### Density, lattice parameter c and band gap of crystals with the wurtzite structure

We calculated the density, lattice parameter c and band gap of 6 crystals with the wurtzite structure. The method was vdW-DF-C09. The calculations ran in SIESTA.

| crystal | density (g/cm³) | c (Å) | band gap (eV) |
|---|---|---|---|
| BiSe | 7.724 | 9.84 | 0.0 |
| GaSb | 5.418 | 7.17 | 0.0 |
| GaAs | 5.140 | 6.65 | 0.2 |
| BeTe | 5.075 | 6.56 | 2.9 |
| GaP | 4.042 | 6.38 | 1.3 |
| GaN | 5.994 | 5.22 | 1.8 |

In GaN 1.8 eV, GaP 1.3 eV, GaAs 0.2 eV, GaSb 0.0 eV, one element moves down its group. The band gap decreases every time. As a rule, a larger band gap goes with a smaller lattice parameter c in this table. The tendency does not hold for BeTe and GaP. The band gap of BeTe is 2.9 eV, that of GaP is 1.3 eV. The lattice parameter c of BeTe is 6.56 Å, that of GaP is 6.38 Å, so it is larger for BeTe.